Listed here are the densities of states near the Fermi level of 12 crystals of space group P4/mmm, as obtained from r2SCAN+rVV10 calculations run in VASP 6.6.1. The crystal structures had been relaxed with PBE before these calculations. The mean atomic mass column needs no calculation, since it follows from the formula alone.

| crystal | DOS within 0.2 eV of the Fermi level (states/eV per atom) | mean atomic mass (u) |
|---|---|---|
| Ca2TiRuO6 | 0.120 | 33 |
| Sr2TiRuO6 | 0.130 | 42 |
| Mg6InSn | 0.396 | 47 |
| Ca2GaAuO4 | 0.143 | 51 |
| Ba2TiRuO6 | 0.143 | 52 |
| MoTeS6 | 0.606 | 52 |
| Ca2InAuO4 | 0.150 | 57 |
| Mg6HgSn | 0.381 | 58 |
| RuWN2 | 0.737 | 78 |
| Nb6PdPt | 0.975 | 107 |
| NaBi | 0.366 | 116 |
| FePt | 0.608 | 125 |

The highest density of states near the Fermi level in the table belongs to Nb6PdPt, at 0.975 states/eV per atom. The lowest belongs to Ca2TiRuO6, at 0.120 states/eV per atom. On the whole, a higher mean atomic mass goes together with a higher density of states near the Fermi level in this table. The tendency does not hold for Ca2InAuO4 and Mg6InSn. With 57 u against 47 u, Ca2InAuO4 has the higher mean atomic mass, but with 0.150 states/eV per atom against 0.396 states/eV per atom, its density of states near the Fermi level is lower. Averaged over the 5 crystals that contain oxygen, the density of states near the Fermi level is 0.137 states/eV per atom. The remaining crystals give a mean of 0.581 states/eV per atom.